For 12 point defects in crystals that contain indium, the density of states near the Fermi level, change in volume per atom and substitution energy were calculated in the unnamed code at the HSE06 level and are listed below.

| crystal | crystal structure | defect | DOS within 0.4 eV of the Fermi level (states/eV per atom) | change in volume (%) | substitution energy (eV) |
|---|---|---|---|---|---|
| ScInTe2 | R3m | As-doped, cell of 28 atoms | 0.10 | -2.225 | 0.96 |
| InSb | Cmcm | Hf-doped, cell of 24 atoms | 0.31 | -1.864 | -0.12 |
| Ti3In | P6_3/mmc | Ga-doped, cell of 24 atoms | 0.65 | -1.536 | -0.65 |
| ScInCu | P6_3/mmc | Nb-doped, cell of 36 atoms | 0.44 | -1.279 | 1.21 |
| Nb3In | Pm-3n | Ga-doped, cell of 32 atoms | 1.02 | -0.904 | -0.83 |
| InPt7 | Fm-3m | Ga-doped, cell of 64 atoms | 0.92 | -0.458 | -0.26 |
| Ti3In3Ir2 | P-62m | Mo-doped, cell of 24 atoms | 0.26 | -0.448 | 2.01 |
| In2Ag | I4/mcm | Au-doped, cell of 24 atoms | 0.34 | -0.251 | -0.45 |
| Zr3InN2 | P6_3/mmc | O-doped, cell of 36 atoms | 0.35 | -0.049 | -1.42 |
| In8As5N3 | I-4m2 | Se-doped, cell of 32 atoms | 0.07 | 0.468 | -0.93 |
| Zr2InN | P6_3/mmc | C-doped, cell of 32 atoms | 0.33 | 0.619 | 1.13 |
| Ti2In5 | P4/mbm | Hf-doped, cell of 28 atoms | 0.49 | 1.190 | -0.06 |

No clear relation between change in volume per atom and substitution energy shows up in this table. Change in volume per atom ranges from -2.225 % for As-doped ScInTe2 up to 1.190 % for Hf-doped Ti2In5. The 3 crystals that contain nitrogen have a mean change in volume per atom of 0.346 %. The others average -0.864 %. The defects are neutral, and their energies are for atoms exchanged with the pure elements.